The 17 crystals of four elements in this table are compared by minimum optical phonon frequency, elastic constant C44, elastic constant C33 and Young's modulus. The calculations used MACE-MPA-0 and were run in MACE.

```
crystal	structure	min. optical phonon at Γ (cm⁻¹)	C44 (GPa)	C33 (GPa)	Young's modulus (GPa)
YSc2AlN4	R-3m	125	123.4	400.0	297.1
TaNbAl2Fe4	R-3m	136	118.2	423.6	321.0
Nb2Co8CuMo	P-4m2	65	86.8	290.2	207.2
NbVCN	P3m1	163	79.6	516.5	298.7
VAlNi2O6	R3	176	77.6	283.2	216.7
Ba2NbRuO6	P4/mmm	87	76.7	219.7	184.0
Ti3Ta2CuRh4	P4mm	44	70.6	273.6	160.7
TiNbSiC	R3m	166	64.2	226.4	178.1
HfTi2MoN4	P4/mmm	85	60.6	403.4	270.5
B3SbAsP	P3m1	91	56.5	281.7	166.5
Mg2AlAgS4	I-42m	59	27.3	66.6	50.0
Mg3Zn2HgO6	P3m1	23	21.4	173.1	84.4
CaZn2Cd3O6	P3m1	16	16.6	143.3	58.6
CdSnSeS	P4/mmm	-51	15.8	95.6	53.2
Al2In3BiAs4	R3m	23	14.3	88.0	44.4
CaRuSO2	P4/mmm	-217	11.6	55.0	82.2
RbScCuN2	P-4m2	56	6.1	93.0	41.4
```

Sorted by minimum optical phonon frequency, the crystals fall roughly into the same order by elastic constant C44. A higher minimum optical phonon frequency usually comes with a higher elastic constant C44. The tendency does not hold for TiNbSiC and Nb2Co8CuMo. The minimum optical phonon frequency of TiNbSiC, 166 cm⁻¹, is higher than that of Nb2Co8CuMo, 65 cm⁻¹, but its elastic constant C44, 64.2 GPa, is lower than the 86.8 GPa of Nb2Co8CuMo. Averaged over the 3 crystals that contain sulfur, the minimum optical phonon frequency is -70 cm⁻¹, compared with 90 cm⁻¹ for the rest. Frequencies listed as negative are imaginary. Their presence means that the structure, as given, is not stable.